The table lists the density of states near the Fermi level and work function of 10 films that contain cobalt, calculated with vdW-DF in SIESTA. Prior to these calculations, the crystal structures were relaxed with PBE.

\begin{tabular}{lrrrr}
\hline
crystal & crystal structure & film & DOS within 0.2 eV of the Fermi level (states/eV per atom) & work function (eV) \\
\hline
CoIrSi4(101) & P4/mmm & 9.6 Å & 0.517 & 5.03 \\
CoSi2(111) & fluorite & 12.4 Å & 0.537 & 4.99 \\
Ti2Al3Co5Cu5(100) & – & 7 Å, Ti at the surface & 0.793 & 3.62 \\
TiCo(110) & CsCl type & 8.4 Å & 0.864 & 3.66 \\
Al3Co5Cu5Sn2(100) & – & 7 Å, Sn at the surface & 0.870 & 4.18 \\
Al3In2Co5Cu5(100) & – & 7 Å, In at the surface & 0.894 & 4.07 \\
Co2NiSiGe(11-20) & P-6m2 & 7.6 Å & 1.086 & 4.59 \\
FeCoNi(001) & P2/m & 6.1 Å & 1.111 & 4.68 \\
MnCo3(110) & Pmmm & 8.1 Å & 1.382 & 4.47 \\
Al2CoRu(110) & Heusler & 4.2 Å & 1.535 & 4.56 \\
\hline
\end{tabular}

- Among the listed crystals, the work function is largest for CoIrSi4(101) (5.03 eV) and smallest for Ti2Al3Co5Cu5(100) (3.62 eV).
- The data give no indication of a systematic dependence of the work function on the density of states near the Fermi level.
- Grouping the table by whether the crystals contain silicon gives a mean work function of 4.87 eV for those 3 crystals and 4.18 eV for the others.